## Status of the ionisation energy and minimum direct gap calculations for sheets that contain indium

So far I have finished 6 sheets that contain indium. The table shows their ionisation energy and minimum direct gap, all calculated with PBEsol+D3(BJ) in GPAW. All structures were relaxed beforehand with PBE+D3(BJ), and I kept them fixed for the calculations reported here.

| crystal | form | ionisation energy (eV) | minimum direct gap (eV) |
|---|---|---|---|
| GaIn3Se3S | single layer | 6.05 | 1.7 |
| InTe | single layer | 5.51 | 1.6 |
| InSe | turned 180°, Se over Se | 5.58 | 1.2 |
| InS | 4 layers | 5.83 | 1.0 |
| GaInSe2 | 4 layers | 5.14 | 0.7 |
| InCuTe2 | 3 layers | 4.21 | 0.3 |

Of the crystals in the table, GaIn3Se3S has the highest ionisation energy (6.05 eV) and InCuTe2 the lowest ionisation energy (4.21 eV). On the whole, a higher ionisation energy is mostly found in the crystals whose minimum direct gap is larger. The trend fails for InTe and InS. InTe leads in minimum direct gap, 1.6 eV to 1.0 eV, and yet its ionisation energy of 5.51 eV is lower than the 5.83 eV of InS.